We calculated the refractive index and maximum zone-centre phonon frequency without LO shift for 10 crystals of space group Amm2 that contain oxygen and collected the results in the table below. The method was PBEsol, and the program was VASP. Note for beginners: the mean atomic mass was obtained from the chemical formula alone, not from the calculations.

```json
[
  {"crystal": "TiSnPb2O6", "long-wavelength refractive index": 2.6, "max. phonon at Γ, no LO shift (cm⁻¹)": 769.9, "mean atomic mass (u)": 68},
  {"crystal": "CsNaTa2O6", "long-wavelength refractive index": 2.3, "max. phonon at Γ, no LO shift (cm⁻¹)": 839.7, "mean atomic mass (u)": 61},
  {"crystal": "RbNaTa2O6", "long-wavelength refractive index": 2.4, "max. phonon at Γ, no LO shift (cm⁻¹)": 859.0, "mean atomic mass (u)": 57},
  {"crystal": "Ba2TiSnO6", "long-wavelength refractive index": 2.3, "max. phonon at Γ, no LO shift (cm⁻¹)": 679.0, "mean atomic mass (u)": 54},
  {"crystal": "HfGeO4", "long-wavelength refractive index": 1.6, "max. phonon at Γ, no LO shift (cm⁻¹)": 991.9, "mean atomic mass (u)": 53},
  {"crystal": "KNaTa2O6", "long-wavelength refractive index": 2.3, "max. phonon at Γ, no LO shift (cm⁻¹)": 875.2, "mean atomic mass (u)": 52},
  {"crystal": "NaLiTa2O6", "long-wavelength refractive index": 2.2, "max. phonon at Γ, no LO shift (cm⁻¹)": 906.5, "mean atomic mass (u)": 49},
  {"crystal": "K2TaNbO6", "long-wavelength refractive index": 2.4, "max. phonon at Γ, no LO shift (cm⁻¹)": 870.1, "mean atomic mass (u)": 45},
  {"crystal": "BaSiO3", "long-wavelength refractive index": 2.0, "max. phonon at Γ, no LO shift (cm⁻¹)": 939.6, "mean atomic mass (u)": 43},
  {"crystal": "Li2TaNbO6", "long-wavelength refractive index": 1.8, "max. phonon at Γ, no LO shift (cm⁻¹)": 878.6, "mean atomic mass (u)": 38}
]
```

Looking down the maximum zone-centre phonon frequency without LO shift column, we found the largest value for HfGeO4 (991.9 cm⁻¹) and the smallest for Ba2TiSnO6 (679.0 cm⁻¹). When we sorted the crystals by maximum zone-centre phonon frequency without LO shift, the refractive index mostly went the other way: where the maximum zone-centre phonon frequency without LO shift was higher, the refractive index was usually lower. Not all crystals followed this. Compared with Ba2TiSnO6, RbNaTa2O6 had a higher maximum zone-centre phonon frequency without LO shift, 859.0 cm⁻¹ against 679.0 cm⁻¹, and still a higher refractive index, 2.4 against 2.3. Two crystals with nearly equal maximum zone-centre phonon frequency without LO shift were K2TaNbO6 and Li2TaNbO6 (870.1 cm⁻¹ and 878.6 cm⁻¹). Even so, the refractive index of K2TaNbO6 was 2.4 and that of Li2TaNbO6 was 1.8. For the series KNaTa2O6 875.2 cm⁻¹, RbNaTa2O6 859.0 cm⁻¹, CsNaTa2O6 839.7 cm⁻¹, we replaced one element by the next one down its group. The maximum zone-centre phonon frequency without LO shift went down at every step. We should add that not every crystal in this list is known to be makeable. Calculations like ours do not show this, and some of the crystals exist only on paper.